### Computed band gap, effective electron mass and density of crystals that contain chlorine

The values of band gap, effective electron mass and density in the table come from rev-vdW-DF2 calculations in VASP 6.6.1 on 8 crystals that contain chlorine. We derive the mean atomic mass from the formula, not from the calculations.

```
crystal       structure  mean atomic mass (u)  band gap (eV)  electron mass (mₑ)  density (g/cm³)
ZrGeCl6           P-31m                    47           2.43                 2.4            2.768
Be4IBr6Cl            Pm                    56           4.76                 0.5            3.514
Ge2NCl           Pmn2_1                    49           0.83                 0.4            4.546
Bi2BrClO2          P4mm                    94           2.33                 0.4            7.837
Al2PCl             P3m1                    30           0.63                 0.4            1.784
Mg3ICl5            P31m                    42           4.54                 0.4            2.790
Zn3CdCl8           R-3m                    49           3.75                 0.4            3.702
SiH5CBrN2Cl2       Pmm2                    19           1.27                 0.3            2.071
```

The density reaches its maximum for Bi2BrClO2 (7.837 g/cm³) and its minimum for Al2PCl (1.784 g/cm³). Where the density is higher, the mean atomic mass is usually higher too. Ge2NCl and Be4IBr6Cl run against this tendency: Ge2NCl has the higher density of the two (4.546 g/cm³ against 3.514 g/cm³), yet its mean atomic mass, 49 u, is lower than that of Be4IBr6Cl, 56 u. Be4IBr6Cl is the less dense of the two although its atoms are heavier. The reason is that they take up more room, with a volume per atom of 26.69 Å³ against 17.78 Å³ for Ge2NCl.